In the table I have put together the maximum zone-centre phonon frequency without LO shift, mean nearest-neighbour distance, minimum optical phonon frequency and Young's modulus of 14 crystals that contain lanthanum. I calculated every value myself in MACE 0.3.16 at the MACE-MPA-0 level.

| crystal | structure | max. phonon at Γ, no LO shift (cm⁻¹) | mean nearest-neighbour distance (Å) | min. optical phonon at Γ (cm⁻¹) | Young's modulus (GPa) |
|---|---|---|---|---|---|
| La2ScAlO6 | Fm-3m | 768 | 2.08 | -218.6 | 233 |
| KLaCr2O6 | P4/mmm | 429 | 2.10 | -114.1 | 180 |
| Sr2LaTaP4 | C2/m | 282 | 2.75 | -61.7 | 94 |
| LaTaTe4 | Cmc2_1 | 175 | 2.83 | 14.2 | 41 |
| LaTi2AuO6 | P4/mmm | 685 | 2.11 | 29.0 | 158 |
| LaLuTl2S4 | C2/m | 252 | 2.84 | 34.4 | 53 |
| LaYAl2O6 | Imm2 | 725 | 2.00 | 49.9 | 272 |
| LaGaInNi | Cmmm | 205 | 2.68 | 57.6 | 90 |
| LaLuSc2O6 | P-3m1 | 660 | 2.12 | 66.9 | 161 |
| La2AlPtSi2 | Imm2 | 364 | 2.70 | 75.7 | 113 |
| La2CoNiS6 | R-3 | 276 | 2.44 | 81.3 | 59 |
| La2ScInO6 | P2_1/c | 593 | 2.18 | 82.6 | 175 |
| LaMg2Al3 | P6/mmm | 357 | 2.91 | 83.3 | 93 |
| La2ScGaO6 | P2_1/c | 632 | 2.11 | 87.0 | 193 |

I could not find any clear relation between the minimum optical phonon frequency and the mean nearest-neighbour distance in this table.

A note on reading the table: I wrote imaginary frequencies with a minus sign, so any negative value means the structure is unstable in this form. Not all of these crystals are necessarily possible to make, and calculations like mine cannot show which are. Some exist only on paper.